# Maximum gap near the Fermi level and maximum atomic spin moment of point defects in crystals that contain oxygen

Listed below are 10 point defects in crystals that contain oxygen together with their maximum gap near the Fermi level and maximum atomic spin moment. All values were calculated with PBE using Quantum ESPRESSO. The crystal structures had been relaxed with PBEsol before these calculations.

```
crystal   crystal structure                                             defect  max. gap near the Fermi level (eV)  max. spin moment of an atom (μB)
CsReO4             I4_1/amd                         Mo-doped, cell of 24 atoms                               4.021                              0.21
Ta2O5                  Pbam                  Ta interstitial, cell of 29 atoms                               2.108                              0.27
La2O3                 P-3m1                       La vacancy, cell of 29 atoms                               4.020                              0.29
LaYNb2O8                 C2  La-on-Nb antisite (site 2 of 2), cell of 24 atoms                               2.710                              0.45
LiAlO2             P4_12_12                       Al vacancy, cell of 31 atoms                               4.246                              0.52
MoO3                      –                                      25% Ta, sheet                               1.200                              0.56
ZrHfO4                P-4m2                       Hf vacancy, cell of 23 atoms                               3.024                              0.63
TiSnO4                 Cmmm                          V-doped, cell of 24 atoms                               1.131                              0.76
Sr3VMnO8                R3m         Sr vacancy (site 1 of 3), cell of 25 atoms                               0.537                              0.83
Y2Mn2O7               Fd-3m                        Y vacancy, cell of 43 atoms                               0.327                              2.37
```

A tendency can be seen for the maximum atomic spin moment to be smaller in crystals whose maximum gap near the Fermi level is larger. The Al vacancy in LiAlO2 and the Ta interstitial in Ta2O5 go against this. Although the maximum gap near the Fermi level of the Al vacancy in LiAlO2 (4.246 eV) is larger than that of the Ta interstitial in Ta2O5 (2.108 eV), a larger maximum atomic spin moment is obtained for the Al vacancy in LiAlO2: 0.52 μB against 0.27 μB. Of all crystals in the table, Mo-doped CsReO4 has the smallest maximum atomic spin moment (0.21 μB) and the Y vacancy in Y2Mn2O7 the largest (2.37 μB).